We calculate the densities of states near the Fermi level of 8 crystals of three elements with PW91, running FLEUR, and collect the results in this table. All structures use geometries that r2SCAN relaxed beforehand. Unlike the other columns, the mean atomic mass follows from the formula rather than from the calculations.

| crystal | structure | DOS within 0.2 eV of the Fermi level (states/eV per atom) | mean atomic mass (u) |
|---|---|---|---|
| TiSiN | I-4m2 | 0.7 | 30 |
| Ti3TaSi4 | Pmmm | 0.6 | 55 |
| CdSnO2 | P4/nmm | 0.2 | 66 |
| PdPtSi2 | Pmc2_1 | 0.3 | 89 |
| ZnAg6Sn | Pmm2 | 0.3 | 104 |
| IrMoGe2 | P2_1 | 0.6 | 108 |
| HfRhGe | P-62m | 0.7 | 118 |
| Au3PdSn | P3m1 | 0.4 | 163 |

Across these crystals, the mean atomic mass and the density of states near the Fermi level do not relate in any obvious pattern. For the 3 crystals that contain tin, the density of states near the Fermi level averages 0.3 states/eV per atom, compared with 0.6 states/eV per atom for the rest.